### Crystals of three elements, calculated band gap and net spin moment per atom

The band gap and net spin moment per atom below were calculated for 9 crystals of three elements with PBE+D2, using Quantum ESPRESSO. Structural relaxation used a different method, rev-vdW-DF2.

```
crystal   structure  band gap (eV)  net moment per atom (μB)
NiPS3          C2/m            0.4                       0.0
MnPS3          C2/m            0.3                       0.0
MnPTe3         C2/m            0.0                       0.0
VTeSe         P-3m1            0.0                       0.3
NiH2O2        P-3m1            1.0                       0.4
CoH2O2        P-3m1            0.0                       0.6
CrSBr          Pmmn            0.3                       1.0
MnH2O2        P-3m1            0.6                       1.0
Mn2Sb2O5      P-3m1            0.0                       1.1
```

Sorting by band gap leaves the net spin moment per atom without a clear pattern. Averaged over the 3 crystals that contain phosphorus, the net spin moment per atom is 0.0 μB. Over the remaining crystals it is 0.7 μB.